Calculated change in volume per atom and distance to the site's neighbours for selenium-doped crystals

In this example, VASP and PBE were used to calculate the change in volume per atom and distance to the site's neighbours for 8 selenium-doped crystals, and the results are collected in the table below.

| crystal | crystal structure | defect | change in volume (%) | mean distance to neighbours (Å) |
|---|---|---|---|---|
| LiBeAs | P4/nmm | Se-doped, cell of 24 atoms | 1.1 | 2.464 |
| Al5GaP6 | Cm | Se-doped, cell of 36 atoms | 0.7 | 2.547 |
| AlIn5N6 | R3 | Se-doped, cell of 24 atoms | 6.8 | 2.588 |
| Al2In3As4P | R3m | Se-doped, cell of 30 atoms | 1.1 | 2.633 |
| InAlSb2 | P-4m2 | Se-doped, cell of 32 atoms | 0.2 | 2.744 |
| CdS | NiAs type | Se-doped, cell of 36 atoms | 0.7 | 2.837 |
| PbS | rock salt | Se-doped, cell of 32 atoms | 0.7 | 3.057 |
| K2IBr | P4/mmm | Se-doped, cell of 32 atoms | −1.5 | 3.591 |

The largest change in volume per atom belongs to Se-doped AlIn5N6, at 6.8 %. At the other end sits Se-doped K2IBr, whose change in volume per atom of −1.5 % is the smallest in the table. As a general pattern, the distance to the site's neighbours tends to be smaller where the change in volume per atom is larger. Some crystals may not follow it.

Not every pair follows it. Compare Se-doped Al2In3As4P and Se-doped Al5GaP6: the change in volume per atom of Se-doped Al2In3As4P is 1.1 %, that of Se-doped Al5GaP6 is 0.7 %, but for the distance to the site's neighbours we find 2.633 Å for Se-doped Al2In3As4P and 2.547 Å for Se-doped Al5GaP6, so the distance to the site's neighbours of Se-doped Al2In3As4P is larger. For a further exception, take Se-doped PbS and Se-doped InAlSb2. You would expect Se-doped PbS, with the larger change in volume per atom of 0.7 % against 0.2 %, to follow the trend. Its distance to the site's neighbours, however, is larger: 3.057 Å for Se-doped PbS compared with 2.744 Å for Se-doped InAlSb2. Here is another way to group the data. Taking only the 3 crystals that contain indium, the mean change in volume per atom is 2.7 %. All the others give 0.3 %.